# Overview of elastic constant C44, Fermi velocity and mean nearest-neighbour distance for crystals with the antifluorite structure

Below are 15 crystals with the antifluorite structure with their elastic constant C44, Fermi velocity and mean nearest-neighbour distance. All values were calculated with PBEsol in GPAW 26.7.0.

```
crystal,C44 (GPa),mean Fermi velocity (×10⁵ m/s),mean nearest-neighbour distance (Å)
Co2P,94,4.74,2.214
Ru2P,32,5.03,2.380
Al2Ni,53,8.93,2.441
Rh2As,55,7.80,2.463
Al2Cu,65,11.46,2.485
Zn2Si,31,10.03,2.519
Ga2Pt,30,10.70,2.567
Zn2Ge,20,10.35,2.573
Rh2Sb,51,6.99,2.588
Ga2Au,27,11.35,2.645
Mg2Pt,23,9.79,2.692
Zn2Sn,3,11.30,2.732
Cd2Pt,15,10.49,2.736
In2Pt,33,11.51,2.754
In2Pb,1,7.73,3.129
```

The table suggests that the mean nearest-neighbour distance tends to be smaller in crystals whose elastic constant C44 is higher, at least as a rule. In2Pt has a higher elastic constant C44 than Zn2Ge (33 GPa against 20 GPa), but its mean nearest-neighbour distance, 2.754 Å, is larger than that of Zn2Ge, 2.573 Å. Averaged over the 3 crystals that contain zinc, the elastic constant C44 is 18 GPa. For the others it is 40 GPa.